For 11 crystals that contain phosphorus, the density, density of states near the Fermi level and mean nearest-neighbour distance were calculated at the PBEsol level in the unnamed code. The results are tabulated below. The mean atomic mass column was taken from the formula, not from the calculations.

```
crystal           density (g/cm³)  mean atomic mass (u)  DOS within 0.2 eV of the Fermi level (states/eV per atom)  mean nearest-neighbour distance (Å)
B5As2PN2 (R3m)               4.35                 26.29                                                        0.1                               1.7576
In2B3As2P3 (R3m)             5.01                 50.48                                                        0.3                               2.1154
GaBP2 (P-3m1)                4.18                 35.62                                                        0.3                               2.1915
GaNi7P2 (I4/mmm)             7.96                 54.25                                                        0.5                               2.2682
Ta3P2C (R32)                12.05                102.80                                                        0.7                               2.4113
CaZnNiP2 (I-4m2)             4.86                 45.22                                                        0.5                               2.4808
Ta2Mo2AsP3 (Cm)              9.86                 90.21                                                        0.3                               2.4831
TaP (WC type)               11.37                105.96                                                        0.1                               2.5181
CaCuP (P6_3/mmc)             4.18                 44.87                                                        0.2                               2.5368
GaInSbP (P3m1)               5.19                 84.32                                                        0.2                               2.5501
BaZn2P2 (I4/mmm)             5.38                 66.01                                                        0.0                               2.6291
```

The 3 crystals that contain tantalum had a mean density of 11.09 g/cm³, the others one of 5.14 g/cm³. As a rule, where the density was higher, the mean atomic mass was higher too.

Against the tendency, GaNi7P2 shows a higher density than GaInSbP (7.96 g/cm³ vs. 5.19 g/cm³), while its mean atomic mass is lower (54.25 u vs. 84.32 u). Although GaInSbP had heavier atoms than GaNi7P2, it was less dense. The volume per atom explained this: 26.956 Å³ for GaInSbP and 11.312 Å³ for GaNi7P2. As density is mean atomic mass over volume per atom, the volume difference was the reason. The results said nothing about whether all of these crystals could be made. Several were purely hypothetical.